# Calculated formation energy, lattice parameter c and mean nearest-neighbour distance of crystals of space group P6/mmm that contain boron

The table below lists the formation energy, lattice parameter c and mean nearest-neighbour distance of 9 crystals of space group P6/mmm that contain boron, calculated with PBE in Quantum ESPRESSO. Mean atomic mass in the table comes from the chemical formula, not from the calculations.

| crystal | formation energy (eV/atom) | mean atomic mass (u) | c (Å) | mean nearest-neighbour distance (Å) |
|---|---|---|---|---|
| VB2 | -0.7448 | 24 | 3.026 | 1.918 |
| ZrB2 | -1.0186 | 38 | 3.543 | 2.069 |
| YZr3B8 | -0.8993 | 37 | 3.608 | 2.072 |
| ZrCo3B2 | -0.5484 | 48 | 3.046 | 2.189 |
| ZrRu3B2 | -0.4610 | 69 | 2.961 | 2.294 |
| ZrRh3B2 | -0.6332 | 70 | 3.060 | 2.326 |
| ZrIr3B2 | -0.5807 | 115 | 3.089 | 2.347 |
| LaRh3B2 | -0.6534 | 78 | 3.162 | 2.395 |
| LaAg3B2 | 0.4137 | 81 | 3.210 | 2.489 |

By and large, formation energy increases along with mean nearest-neighbour distance across these crystals. Compare LaRh3B2 with ZrCo3B2. The mean nearest-neighbour distance of LaRh3B2 is larger (2.395 Å against 2.189 Å), yet its formation energy (-0.6534 eV/atom) is lower than that of ZrCo3B2 (-0.5484 eV/atom).